The table lists the maximum atomic spin moment and maximum gap near the Fermi level of 7 point defects in crystals that contain tellurium, calculated with PBEsol in the unnamed plane-wave code.

| crystal | crystal structure | defect | max. spin moment of an atom (μB) | max. gap near the Fermi level (eV) |
|---|---|---|---|---|
| MgTe | R3m | Bi-doped, cell of 42 atoms | 0.28 | 1.57 |
| Zn3TeO6 | R3 | Zn vacancy (site 3 of 3), cell of 39 atoms | 0.12 | 1.32 |
| Zn4CdTe4Se | Imm2 | Sb-doped, cell of 50 atoms | 0.30 | 0.97 |
| Na2Cu2TeO6 | C2/m | Cu vacancy, cell of 32 atoms | 0.52 | 0.79 |
| MnTe | Cmc2_1 | N interstitial, cell of 33 atoms | 4.06 | 0.52 |
| YSiTe3 | – | Si-on-Te antisite, sheet, cell of 40 atoms | 0.49 | 0.41 |
| ZnTe | wurtzite | 5.56% Fe | 3.15 | 0.38 |

The maximum atomic spin moment and the maximum gap near the Fermi level tend to move in opposite directions, a larger maximum atomic spin moment usually being accompanied by a smaller maximum gap near the Fermi level. The tendency does not hold for Bi-doped MgTe compared with the Zn vacancy in Zn3TeO6. With maximum atomic spin moment values of 0.28 μB and 0.12 μB, their maximum gaps near the Fermi level are 1.57 eV and 1.32 eV, so the maximum gap near the Fermi level of Bi-doped MgTe is larger. For Bi-doped MgTe, a maximum gap near the Fermi level of 1.57 eV is obtained, the largest in the table. The smallest, 0.38 eV, is obtained for ZnTe with 5.56% Fe.